The table below lists electron affinity and mean nearest-neighbour distance for 9 films with (11-20) faces that contain selenium. These are calculated values, obtained with PBEsol using Quantum ESPRESSO.

| crystal | crystal structure | film | electron affinity (eV) | mean nearest-neighbour distance (Å) |
|---|---|---|---|---|
| Cd3TeSe2(11-20) | P3m1 | 8.8 Å | 4.2 | 2.62 |
| Hg5Se2S3(11-20) | R3m | 4.2 Å | 4.1 | 2.47 |
| Ge2SnTe2Se(11-20) | P3m1 | 8.4 Å | 4.1 | 2.71 |
| Hg5Te3Se2(11-20) | R3m | 4.5 Å | 3.9 | 2.66 |
| Cd2TeSe(11-20) | R3m | 4.5 Å | 3.6 | 2.62 |
| Zn2TeSe(11-20) | P3m1 | 6.2 Å | 3.5 | 2.44 |
| Mg2SeS(11-20) | R-3m | 3.8 Å | 3.5 | 2.42 |
| MgSe(11-20) | wurtzite | 4.2 Å | 3.3 | 2.50 |
| Ca3SeS2(11-20) | P-6m2 | 10.0 Å | 2.5 | 2.72 |

The electron affinity is largest for Cd3TeSe2(11-20), with 4.2 eV, and smallest for Ca3SeS2(11-20), with 2.5 eV. Comparing the electron affinity with the mean nearest-neighbour distance across the table, no obvious trend shows up. Splitting the table helps here: the 5 crystals that contain tellurium average 3.9 eV in electron affinity, the others 3.3 eV.